Debye temperature and elastic constant C12 computed for crystals of three elements

The unnamed code was used to calculate the Debye temperature and elastic constant C12 of 13 crystals of three elements with PBE, and the results were entered in the table.

```
crystal          structure  elastic Debye temperature (K)  C12 (GPa)
YPtSb         half-Heusler                            258      65.44
Y2InTl5             I4/mmm                            139      33.54
SrSn3Te4             Pm-3m                            201       6.99
ZrHf5N6              P-62m                            516     142.47
SnSiO4               P-3m1                            363      69.09
Sn4Se3S5               R3m                            244      21.19
TiNbC2              P4/mmm                            851     175.96
Hf3Ge3N8              R-3m                            522     108.32
MnHgO3    cubic perovskite                            376     149.61
ScInO3                 R3c                            503     138.37
InAlSb2                R3m                            228      26.55
Y2InSn5             I4/mmm                            186      31.44
InAlN2              P4/nmm                            577      50.80
```

TiNbC2 showed the highest elastic constant C12 in the table (175.96 GPa), while the lowest elastic constant C12, 6.99 GPa, was found for SrSn3Te4. A higher Debye temperature mostly went together with a higher elastic constant C12. An exception was InAlN2: its Debye temperature of 577 K was higher than the 376 K of MnHgO3, yet its elastic constant C12, 50.80 GPa, was lower than that of MnHgO3, 149.61 GPa. Averaged over the 4 crystals that contain tin, the elastic constant C12 was 32.18 GPa, and over the rest 99.01 GPa.